### A table of crystals of space group P4/mmm with their density, formation energy and volume per atom

Using Quantum ESPRESSO 7.5 with rev-vdW-DF2, the density, formation energy and volume per atom were calculated for each of 11 crystals of space group P4/mmm, and the table records the results.

<table>
<tr><th>crystal</th><th>density (g/cm³)</th><th>formation energy (eV/atom)</th><th>volume per atom (Å³)</th></tr>
<tr><td>CuAgCl2</td><td>5.28</td><td>-0.39</td><td>19.0</td></tr>
<tr><td>LiAgCl2</td><td>3.89</td><td>-1.23</td><td>19.8</td></tr>
<tr><td>TaNbAg2</td><td>11.82</td><td>0.28</td><td>17.2</td></tr>
<tr><td>Na4SrTe2F2</td><td>2.75</td><td>-1.67</td><td>31.8</td></tr>
<tr><td>NaAgCl2</td><td>3.87</td><td>-1.25</td><td>21.6</td></tr>
<tr><td>MgSiF6</td><td>2.54</td><td>-3.08</td><td>13.6</td></tr>
<tr><td>TaNbMo2</td><td>11.66</td><td>-0.16</td><td>16.6</td></tr>
<tr><td>Pb2SeS</td><td>7.81</td><td>-0.61</td><td>27.9</td></tr>
<tr><td>CdSiF6</td><td>3.00</td><td>-2.38</td><td>17.6</td></tr>
<tr><td>TaNbRu2</td><td>12.47</td><td>-0.27</td><td>15.8</td></tr>
<tr><td>Cd4Se3S</td><td>6.70</td><td>-0.51</td><td>22.3</td></tr>
</table>

When the crystals were compared by density and by formation energy, a higher density was mostly matched by a higher formation energy. This did not hold for Pb2SeS and CuAgCl2. Although the density was higher for Pb2SeS (7.81 g/cm³) than for CuAgCl2 (5.28 g/cm³), the formation energy of Pb2SeS (-0.61 eV/atom) was lower than that of CuAgCl2 (-0.39 eV/atom).

For the 3 entries that contain fluorine, the mean formation energy came to -2.38 eV/atom, whereas the other entries gave -0.52 eV/atom. The formation energy was highest for TaNbAg2 and lowest for MgSiF6, with values of 0.28 eV/atom and -3.08 eV/atom.